Bulk modulus and maximum zone-centre phonon frequency without LO shift for a set of crystals that contain arsenic: calculated values

Calculations with GFN1-xTB in tblite 0.8.0 were carried out for 15 crystals that contain arsenic. The table gives the resulting bulk modulus and maximum zone-centre phonon frequency without LO shift.

```json
[
  {"crystal": "InAs", "structure": "zinc blende", "bulk modulus (GPa)": 52.0, "max. phonon at Γ, no LO shift (cm⁻¹)": 228.1},
  {"crystal": "Ga3InAs4", "structure": "P-43m", "bulk modulus (GPa)": 61.0, "max. phonon at Γ, no LO shift (cm⁻¹)": 228.9},
  {"crystal": "In7As6P", "structure": "R3", "bulk modulus (GPa)": 54.5, "max. phonon at Γ, no LO shift (cm⁻¹)": 325.6},
  {"crystal": "AlGa7Sb2As6", "structure": "R3", "bulk modulus (GPa)": 56.1, "max. phonon at Γ, no LO shift (cm⁻¹)": 330.5},
  {"crystal": "Ga5InAs3P3", "structure": "Pm", "bulk modulus (GPa)": 65.0, "max. phonon at Γ, no LO shift (cm⁻¹)": 344.0},
  {"crystal": "In7As2P5", "structure": "C2", "bulk modulus (GPa)": 63.0, "max. phonon at Γ, no LO shift (cm⁻¹)": 347.8},
  {"crystal": "In5As2P3", "structure": "I-4m2", "bulk modulus (GPa)": 61.6, "max. phonon at Γ, no LO shift (cm⁻¹)": 349.3},
  {"crystal": "AlIn4AsP4", "structure": "Imm2", "bulk modulus (GPa)": 66.3, "max. phonon at Γ, no LO shift (cm⁻¹)": 367.3},
  {"crystal": "Al2AsP", "structure": "F-43m", "bulk modulus (GPa)": 68.9, "max. phonon at Γ, no LO shift (cm⁻¹)": 388.4},
  {"crystal": "Al3Ga5As4P4", "structure": "Cm", "bulk modulus (GPa)": 58.3, "max. phonon at Γ, no LO shift (cm⁻¹)": 397.6},
  {"crystal": "Al4As3P", "structure": "Pm", "bulk modulus (GPa)": 68.0, "max. phonon at Γ, no LO shift (cm⁻¹)": 398.3},
  {"crystal": "Al3AsP2", "structure": "Cc", "bulk modulus (GPa)": 69.5, "max. phonon at Γ, no LO shift (cm⁻¹)": 401.7},
  {"crystal": "Al7As3P4", "structure": "Cm", "bulk modulus (GPa)": 69.1, "max. phonon at Γ, no LO shift (cm⁻¹)": 411.5},
  {"crystal": "Al6As5P", "structure": "P3m1", "bulk modulus (GPa)": 68.4, "max. phonon at Γ, no LO shift (cm⁻¹)": 420.4},
  {"crystal": "Ga4BAs5", "structure": "R3m", "bulk modulus (GPa)": 67.9, "max. phonon at Γ, no LO shift (cm⁻¹)": 587.5}
]
```

At the two ends of the range in bulk modulus are InAs, with 52.0 GPa, and Al3AsP2, with 69.5 GPa. As a rule, the crystals whose bulk modulus is higher are also those whose maximum zone-centre phonon frequency without LO shift is higher. The tendency is not without exceptions. Not every pair follows the trend, however. Ga5InAs3P3 has a higher bulk modulus than Al3Ga5As4P4, with 65.0 GPa compared with 58.3 GPa, but its maximum zone-centre phonon frequency without LO shift of 344.0 cm⁻¹ is lower than the 397.6 cm⁻¹ of Al3Ga5As4P4. Another exception is found for Al2AsP and Ga4BAs5. Although Al2AsP has the higher bulk modulus, at 68.9 GPa against 67.9 GPa, its maximum zone-centre phonon frequency without LO shift of 388.4 cm⁻¹ is lower than the 587.5 cm⁻¹ obtained for Ga4BAs5. Al4As3P and Ga4BAs5 have nearly the same bulk modulus (68.0 GPa and 67.9 GPa), yet their maximum zone-centre phonon frequencies without LO shift differ clearly, at 398.3 cm⁻¹ and 587.5 cm⁻¹.